### Indium-doped crystals: substitution energy, change in volume per atom and distance to the site's neighbours

Listed below are the substitution energy, change in volume per atom and distance to the site's neighbours of 9 indium-doped crystals, as calculated in MACE 0.3.16 with MACE-MPA-0.

<table>
<tr><th>crystal</th><th>crystal structure</th><th>defect</th><th>substitution energy (eV)</th><th>change in volume (%)</th><th>mean distance to neighbours (Å)</th></tr>
<tr><td>AlN</td><td>rock salt</td><td>In-doped, cell of 54 atoms</td><td>5.30</td><td>3.0</td><td>2.1548</td></tr>
<tr><td>Mg2SeS</td><td>R3m</td><td>In-doped, cell of 28 atoms</td><td>2.17</td><td>−0.1</td><td>2.6247</td></tr>
<tr><td>Si</td><td>diamond</td><td>In-doped, cell of 32 atoms</td><td>1.14</td><td>2.3</td><td>2.5526</td></tr>
<tr><td>Ba2TiSnO6</td><td>Fm-3m</td><td>In-doped, cell of 40 atoms</td><td>1.09</td><td>1.1</td><td>2.1794</td></tr>
<tr><td>ScAl2GaO6</td><td>R3</td><td>In-doped, cell of 40 atoms</td><td>1.03</td><td>1.6</td><td>2.1729</td></tr>
<tr><td>IrRu</td><td>R-3m</td><td>In-doped, cell of 32 atoms</td><td>0.97</td><td>1.0</td><td>2.7873</td></tr>
<tr><td>Si3C</td><td>Pm</td><td>In-doped, cell of 24 atoms</td><td>0.71</td><td>4.2</td><td>2.2885</td></tr>
<tr><td>BaSrSi4</td><td>P-3m1</td><td>In-doped, cell of 24 atoms</td><td>0.28</td><td>2.8</td><td>2.6200</td></tr>
<tr><td>HgTe</td><td>P3_121</td><td>In-doped, cell of 24 atoms</td><td>−0.48</td><td>−0.5</td><td>2.8511</td></tr>
</table>

- On the whole, the change in volume per atom is smaller where the distance to the site's neighbours is larger.
- In-doped BaSrSi4 departs from this tendency: its distance to the site's neighbours is larger than that of In-doped Ba2TiSnO6 (2.6200 Å against 2.1794 Å), yet its change in volume per atom is larger (2.8 % against 1.1 %).
- Another case of this kind concerns In-doped Si3C and In-doped ScAl2GaO6. Of the two, In-doped Si3C has the larger distance to the site's neighbours, 2.2885 Å as opposed to 2.1729 Å, whereas its change in volume per atom is larger: 4.2 % against 1.6 % for In-doped ScAl2GaO6.
- Of the crystals in the table, In-doped HgTe has the largest distance to the site's neighbours (2.8511 Å) and In-doped AlN the smallest (2.1548 Å).
- Although the distance to the site's neighbours of In-doped AlN (2.1548 Å) is close to that of In-doped Ba2TiSnO6 (2.1794 Å), the two differ markedly in change in volume per atom, with 3.0 % and 1.1 %.